Computed band gaps of selected crystals of space group Cm

This file covers 7 crystals of space group Cm. Their band gaps are results of calculations with PBE+D3(BJ) in GPAW, not measured values. Structural relaxation was carried out separately, with PBE, before the properties were computed. Unlike the other columns, the mean atomic mass is obtained from the formula alone.

```
crystal	band gap (eV)	mean atomic mass (u)
AlInSbP	0.423	74
Al2SiGeO7	3.314	24
Al2GaInSb4	0.200	91
Cd4SeS3	0.874	78
Ga2SiGeO7	2.326	32
In2SiGeO7	2.132	40
AlGa5Sb3P3	0.147	69
```

In general, a larger band gap is accompanied by a lower mean atomic mass, with some exceptions. One case that departs from this is Cd4SeS3, whose band gap of 0.874 eV exceeds the 0.147 eV of AlGa5Sb3P3, while its mean atomic mass of 78 u is higher than the 69 u of AlGa5Sb3P3.

For Al2SiGeO7 3.314 eV, Ga2SiGeO7 2.326 eV, In2SiGeO7 2.132 eV, where one element descends its group, every step brings a decrease in the band gap. Within the table, the band gap is largest for Al2SiGeO7, at 3.314 eV, and smallest for AlGa5Sb3P3, at 0.147 eV. Averaged over the 3 crystals that contain germanium, the band gap is 2.591 eV, while the remaining crystals average 0.411 eV.